For 8 crystals of space group P6_122, we calculated the volume per atom and density. The calculations used PBE and were carried out in the unnamed code. The mean atomic mass comes from the formula alone, not from the calculations.

```json
[
  {"crystal": "Ge", "volume per atom (Å³)": 23.55, "mean atomic mass (u)": 72.6, "density (g/cm³)": 5.12},
  {"crystal": "ZnO", "volume per atom (Å³)": 19.00, "mean atomic mass (u)": 40.7, "density (g/cm³)": 3.56},
  {"crystal": "Sn", "volume per atom (Å³)": 35.98, "mean atomic mass (u)": 118.7, "density (g/cm³)": 5.48},
  {"crystal": "C", "volume per atom (Å³)": 6.22, "mean atomic mass (u)": 12.0, "density (g/cm³)": 3.21},
  {"crystal": "Pd", "volume per atom (Å³)": 18.83, "mean atomic mass (u)": 106.4, "density (g/cm³)": 9.38},
  {"crystal": "BP", "volume per atom (Å³)": 18.00, "mean atomic mass (u)": 20.9, "density (g/cm³)": 1.93},
  {"crystal": "Si", "volume per atom (Å³)": 23.52, "mean atomic mass (u)": 28.1, "density (g/cm³)": 1.98},
  {"crystal": "P", "volume per atom (Å³)": 24.41, "mean atomic mass (u)": 31.0, "density (g/cm³)": 2.11}
]
```

In most cases, the crystals with the higher mean atomic mass also show the higher density. Si and C break the pattern. The mean atomic mass of Si, 28.1 u, is higher than the 12.0 u of C. Even so, its density is lower: 1.98 g/cm³ against 3.21 g/cm³. Si has the heavier atoms of the pair. It still ends up less dense than C. Its atoms are spread out more, at 23.52 Å³ each compared with 6.22 Å³. The extra room more than cancels the extra mass.